### Calculated Poisson's ratio and shear modulus for crystals that contain calcium

Below are Poisson's ratio and shear modulus for 10 crystals that contain calcium. They come from calculations with SevenNet-0, carried out in SevenNet 0.13.0. Unlike the other columns, the mean atomic mass is taken from the formula rather than calculated.

```
crystal      structure  Poisson's ratio  mean atomic mass (u)  shear modulus (GPa)
CaLi2MgP2O8        P-3             0.30                 19.16                38.86
CaMg7O2F12          Pm             0.27                 21.37                42.27
CaCdH2Cl2O2       P3m1             0.31                 32.18                11.41
SrCa4O5           C2/m             0.23                 32.79                64.11
Ca2YRuO6          C2/m             0.33                 36.61                51.86
CaMgAsCl          Pmm2             0.32                 43.69                15.40
SrCaPt3O8          R3m             0.36                 64.69                38.87
CaPd         CsCl type             0.36                 73.25                18.31
CaTiBePb2       P4/nmm             0.40                102.27                12.61
CaPt6B2         P6/mmm             0.43                136.91                23.94
```

Broadly, a higher Poisson's ratio comes with a higher mean atomic mass in this table, although the pattern is not strict. CaLi2MgP2O8 and SrCa4O5 go against this tendency. CaLi2MgP2O8 has the higher Poisson's ratio (0.30 against 0.23), yet its mean atomic mass is lower (19.16 u against 32.79 u).